Here is what I got for 16 films with (100) faces. The table lists their mean nearest-neighbour distance and ionisation energy, all calculated with PBEsol in the unnamed code.

```
crystal           crystal structure                    film  mean nearest-neighbour distance (Å)  ionisation energy (eV)
Pb3Te2S(100)                 I4/mmm                  11.1 Å                               2.9841                     4.5
Pb7Se2S5(100)                  C2/m                   8.2 Å                               2.7337                     4.7
InTlS2(100)                  I4/mcm                  11.6 Å                               2.6766                     5.8
Cd3Hg2SeS4(100)               I-4m2                   4.2 Å                               2.4610                     5.5
Zn5TeSe4(100)                 I-4m2                   4.1 Å                               2.3844                     5.4
ThZrAg2P2O2(100)                  –  8 Å, Zr at the surface                               2.3236                     3.9
TiCdCu2S4(100)                I-42m                  13.6 Å                               2.2598                     6.2
RhP2(100)                    P2_1/c                  10.6 Å                               2.2240                     5.3
K4IrO4(100)                    I4/m                  15.6 Å                               2.2181                     1.5
Ba2SnPbO6(100)                 I4/m                   8.9 Å                               2.1557                     5.9
ZrO2(100)                  P4_2/nmc                   5.4 Å                               2.0606                     4.8
SrZnO2(100)                    Pnma                  11.6 Å                               2.0360                     5.0
Si2GeC(100)                  Pmn2_1                  10.1 Å                               1.9900                     4.9
TiO2(100)                      Pbcn                   9.1 Å                               1.8351                     7.8
MgGeN2(100)                  Pna2_1                   5.5 Å                               1.8269                     5.0
WSiO4(100)                     Cmmm                   6.4 Å                               1.8262                     4.9
```

Of all the entries, TiO2(100) comes out with the highest ionisation energy (7.8 eV), while the lowest ionisation energy belongs to K4IrO4(100) (1.5 eV). As far as I can tell, the ionisation energy doesn't follow the mean nearest-neighbour distance here, in either direction. The mean nearest-neighbour distance of RhP2(100) (2.2240 Å) is very close to that of K4IrO4(100) (2.2181 Å). Their ionisation energy is not: I get 5.3 eV and 1.5 eV.